### Computed minimum direct gaps for a set of crystals of space group P-3m1 that contain arsenic

The 7 crystals of space group P-3m1 that contain arsenic below are listed with their minimum direct gaps, computed by WC in FLEUR. The atomic positions and cell shapes come from an earlier relaxation with PBEsol. Mean atomic mass: computed from the formula, independent of the calculations.

| crystal | minimum direct gap (eV) | mean atomic mass (u) |
|---|---|---|
| SrMg2As2 | 1.5 | 57 |
| BaCd2As2 | 0.3 | 102 |
| Mg3As2 | 0.9 | 45 |
| SrCd2As2 | 0.2 | 92 |
| CaBe2As2 | 1.3 | 42 |
| CaZn2As2 | 0.4 | 64 |
| SrZn2As2 | 0.3 | 74 |

The table shows a broad inverse relation between mean atomic mass and minimum direct gap: a higher mean atomic mass usually accompanies a smaller minimum direct gap. The trend does not hold for SrMg2As2 relative to Mg3As2: mean atomic mass 57 u against 45 u, minimum direct gap 1.5 eV against 0.9 eV. The crystal with the higher mean atomic mass thus has the larger minimum direct gap. Of the crystals listed, SrMg2As2 has the largest minimum direct gap (1.5 eV) and SrCd2As2 the smallest (0.2 eV).